## Computed mean nearest-neighbour distance, elastic constant C11, band gap and bulk modulus: crystals of space group P6_3mc

Each row of the table below is one of 16 crystals of space group P6_3mc. The columns give the mean nearest-neighbour distance, elastic constant C11, band gap and bulk modulus, which we calculated with PBEsol in VASP.

\begin{tabular}{lrrrr}
\hline
crystal & mean nearest-neighbour distance (Å) & C11 (GPa) & band gap (eV) & bulk modulus (GPa) \\
\hline
CuSeCN & 1.5094 & 52.6 & 1.8 & 48 \\
MgHgSe2 & 2.6013 & 70.8 & 0.2 & 49 \\
TaAlC2 & 2.0227 & 302.3 & 0.7 & 165 \\
CaAlSbO & 2.1449 & 111.9 & 1.3 & 57 \\
MgS & 2.4443 & 84.8 & 3.3 & 58 \\
Zn2CdS3 & 2.3509 & 103.6 & 1.5 & 70 \\
BeAgSb & 2.4614 & 100.8 & 0.0 & 59 \\
MoN & 2.1342 & 584.3 & 0.0 & 366 \\
NaSnSb & 3.0112 & 49.1 & 0.0 & 24 \\
Ga4SbP3 & 2.3937 & 138.8 & 0.5 & 74 \\
Zn2CdTe3 & 2.6596 & 72.1 & 0.8 & 46 \\
BeAuSb & 2.4567 & 128.3 & 0.0 & 72 \\
TaSiC2 & 1.9559 & 387.9 & 0.0 & 210 \\
NaSnP & 2.7111 & 83.5 & 0.6 & 34 \\
HgCdTe2 & 2.8151 & 60.9 & 0.0 & 41 \\
TiSi2C3 & 1.9114 & 384.6 & 1.1 & 199 \\
\hline
\end{tabular}

When we sorted the crystals by elastic constant C11, the bulk modulus mostly rose along with it: where the elastic constant C11 was higher, the bulk modulus was usually higher too. The trend breaks for NaSnP and CuSeCN. Although the elastic constant C11 of NaSnP is higher (83.5 GPa, compared with 52.6 GPa for CuSeCN), the bulk modulus of NaSnP is lower (34 GPa, compared with 48 GPa). The bulk modulus was highest for MoN at 366 GPa and lowest for NaSnSb at 24 GPa.